Computed net spin moment per atom outside the frozen 4f shells, band gap on the k-point mesh and formation energy of crystals of three elements

For 8 crystals of three elements we calculated the net spin moment per atom outside the frozen 4f shells, band gap on the k-point mesh and formation energy with PBE+U in VASP, and the results are gathered in the table below. Zero stands for any gap under 0.1 eV.

```
crystal,"net moment per atom, without frozen 4f (μB)",gap on the k-point mesh (eV),formation energy (eV/atom)
Eu2ErSi4 (Cmcm),2.1,0.0,-0.447
Nd2EuS4 (I-42d),1.0,1.3,-2.373
Sm2EuS4 (I-42d),1.0,1.4,-2.369
Pr2GdNi9 (R-3m),0.5,0.0,-0.305
Eu2TmSn5 (Cmcm),0.0,0.0,-0.558
ErVO3 (Pnma),0.0,1.9,-3.315
Dy2V2O7 (Fd-3m),0.2,1.1,-3.245
Eu2Ho2C5 (Pbam),0.0,0.0,-0.008
```

Sorting the table by formation energy shows the band gap on the k-point mesh mostly falling, so crystals with a higher formation energy usually have a smaller band gap on the k-point mesh. The tendency does not hold for Sm2EuS4 and Dy2V2O7. Although the formation energy of Sm2EuS4 is higher (-2.369 eV/atom against -3.245 eV/atom), its band gap on the k-point mesh is larger than that of Dy2V2O7 (1.4 eV against 1.1 eV).